### Calculated change in volume per atom and distance to the site's neighbours of aluminium-doped crystals

For this numerical experiment the change in volume per atom and distance to the site's neighbours of 11 aluminium-doped crystals were calculated with PBEsol, using SIESTA, and the results are collected in the following table.

| crystal | crystal structure | defect | change in volume (%) | mean distance to neighbours (Å) |
|---|---|---|---|---|
| ZrSnO4 | Cmmm | Al-doped, cell of 24 atoms | −2.981 | 1.97 |
| SnP | rock salt | Al-doped, cell of 32 atoms | −1.472 | 2.64 |
| Mg3ZnF8 | Pmmm | Al-doped, cell of 36 atoms | 1.150 | 1.86 |
| Zn2SeS | R3m | Al-doped, cell of 28 atoms | 1.849 | 2.41 |
| ZnSiN2 | R3m | Al-doped, −1.6% biaxial strain in the (0001) plane, cell of 28 atoms | 0.321 | 1.80 |
| CdO | wurtzite | Al-doped, −1% biaxial strain in the (0001) plane, cell of 36 atoms | −2.357 | 1.82 |
| Cd3HgS4 | Amm2 | Al-doped, cell of 32 atoms | −0.427 | 2.31 |
| SnTe | Immm | Al-doped, −2% biaxial strain in the (110) plane, cell of 32 atoms | −0.722 | 2.97 |
| MgZnO2 | P3m1 | Al-doped, cell of 36 atoms | 0.091 | 1.83 |
| WSnO5 | Pmc2_1 | Al-doped, cell of 28 atoms | −1.209 | 1.93 |
| Cs2CdSe2O6 | R-3m | Al-doped, cell of 44 atoms | −1.996 | 1.98 |

The values of distance to the site's neighbours give no useful indication of the change in volume per atom within this set of crystals. Al-doped CdO and Al-doped MgZnO2 have nearly the same distance to the site's neighbours, 1.82 Å and 1.83 Å, but clearly different values of change in volume per atom, namely −2.357 % and 0.091 %.